# Crystals of space group P6/mmm: density and volume per atom

The density and volume per atom below are computed values. We got them with PBE in VASP, for 8 crystals of space group P6/mmm. One column doesn't come from the calculations: the mean atomic mass. You get that from the formula.

| crystal | density (g/cm³) | volume per atom (Å³) | mean atomic mass (u) |
|---|---|---|---|
| TeS2F2 | 3.6 | 21.3 | 45.9 |
| RbV2 | 3.6 | 29.0 | 62.5 |
| ZrGa2S2 | 4.9 | 20.0 | 59.0 |
| TaPb2 | 13.1 | 25.1 | 198.4 |
| Sn3TeS2 | 5.3 | 28.7 | 91.3 |
| VSi2 | 4.5 | 13.1 | 35.7 |
| GaRe2Sb3 | 10.8 | 20.6 | 134.6 |
| Tl2Sn2H5 | 7.1 | 16.9 | 72.4 |

Now compare the density with the mean atomic mass. A higher density mostly comes with a higher mean atomic mass. But look at VSi2 and RbV2. VSi2 has the higher density, 4.5 g/cm³ against 3.6 g/cm³. Yet its mean atomic mass is lower: 35.7 u against 62.5 u. Why is RbV2 less dense than VSi2? Its atoms are heavier, after all. The answer is space. Each atom in RbV2 takes 29.0 Å³, against 13.1 Å³ in VSi2. Density is mean atomic mass over volume per atom. So the extra room wins. Split the table. The 3 crystals that contain sulfur have a mean density of 4.6 g/cm³. The others have 7.8 g/cm³.